## Computed band gaps across crystals of space group Cmme that contain oxygen

Using GPAW 26.7.0 with WC, the band gaps were calculated for 6 crystals of space group Cmme that contain oxygen, and the table below gives the values. Relaxed structures were taken from a prior step with PBEsol. The mean atomic mass follows from the chemical formula alone and is not a result of the calculations.

```
crystal,mean atomic mass (u),band gap (eV)
TlCuO,94.64,0.000
CuHgO,93.38,0.000
CuAuO,92.17,0.172
InCuO,64.79,0.000
CuAgO,62.47,0.274
Y3TaO7,50.88,2.010
```

On the whole, a higher mean atomic mass goes with a smaller band gap in this table. An exception to the tendency is found in CuAuO and InCuO, where the mean atomic mass is higher for CuAuO (92.17 u versus 64.79 u) while the band gap of CuAuO is larger (0.172 eV versus 0.000 eV).